Crystals that contain indium: band gaps

Tabulated are calculated band gaps (HSEsol, VASP 6.6.1) for 15 crystals that contain indium. Structures were relaxed beforehand with PBEsol. The mean atomic mass requires no calculation beyond the formula. These calculations leave open whether all crystals can be made, and some are known only on paper.

```
crystal             mean atomic mass (u)  band gap (eV)
ScInO3 (R-3)                       41.55            4.8
AlInCu2O4 (C2/m)                   41.61            2.4
AlGaIn2O6 (P-6m2)                  42.23            3.4
ScAl2In3N6 (Cm)                    43.95            2.3
GaInO3 (P6_3/mmc)                  46.51            3.1
ScInN2 (C2/m)                      46.95            2.7
CrIn6O12 (R-3)                     49.10            1.8
AlIn2N3 (Cmc2_1)                   49.77            2.0
GaIn3P4 (Amm2)                     67.26            1.4
InP (zinc blende)                  72.90            1.4
AlGaIn2Te2Se2 (C2)                 92.44            0.0
In3SbAs2 (Cmc2_1)                 102.68            0.4
GaIn2Sb2As (P3m1)                 102.97            0.0
GaInSb2 (R3m)                     107.02            0.2
In2Ag2Te3Se (Pm)                  113.39            0.0
```

A mean band gap of 3.1 eV holds for the 5 crystals that contain oxygen, compared with 1.0 eV for the others. Where the band gap is larger, the mean atomic mass is usually lower. Counter to this, the mean atomic mass of GaInO3 (46.51 u) is higher than that of AlInCu2O4 (41.61 u), although GaInO3 has the larger band gap (3.1 eV against 2.4 eV). The trend also fails for ScInN2 versus ScAl2In3N6, where the larger band gap of ScInN2 (2.7 eV vs. 2.3 eV) is accompanied by a higher mean atomic mass (46.95 u vs. 43.95 u).